**Crystals of space group P6_3mc: calculated band gaps**

For 15 crystals of space group P6_3mc, the band gaps were calculated with LDA. The program used was VASP. The table below shows the results. All structures had first been relaxed with PBE+D3(BJ). The properties were then calculated with another method. Only the mean atomic mass does not come from the calculations. It is computed from the formula.

| crystal | band gap (eV) | mean atomic mass (u) |
|---|---|---|
| InS | 0.541 | 73 |
| HgPbTeSe | 0.491 | 154 |
| GaInBAs3 | 0.000 | 70 |
| ScGaBAs3 | 0.000 | 58 |
| AlGaBAs3 | 0.000 | 55 |
| TaSe2 | 0.000 | 113 |
| WTeS | 0.466 | 114 |
| GaSe | 0.581 | 74 |
| MoSeS | 0.612 | 69 |
| ZnIn2S4 | 0.189 | 60 |
| TiSeS | 0.000 | 53 |
| GaS | 1.398 | 51 |
| VSeS | 0.000 | 54 |
| AlS | 1.300 | 30 |
| WSeS | 0.750 | 98 |

The series AlS 1.300 eV, GaS 1.398 eV, InS 0.541 eV differs in one element only, which moves down a group of the periodic table. Along the series the band gap goes up at some steps and down at others. The band gap does not follow the mean atomic mass in any clear way for these crystals. The mean band gap is 0.000 eV for the 3 crystals that contain boron and 0.527 eV for the crystals that do not. GaInBAs3 and MoSeS have nearly the same mean atomic mass (70 u and 69 u), but clearly different band gaps (0.000 eV and 0.612 eV).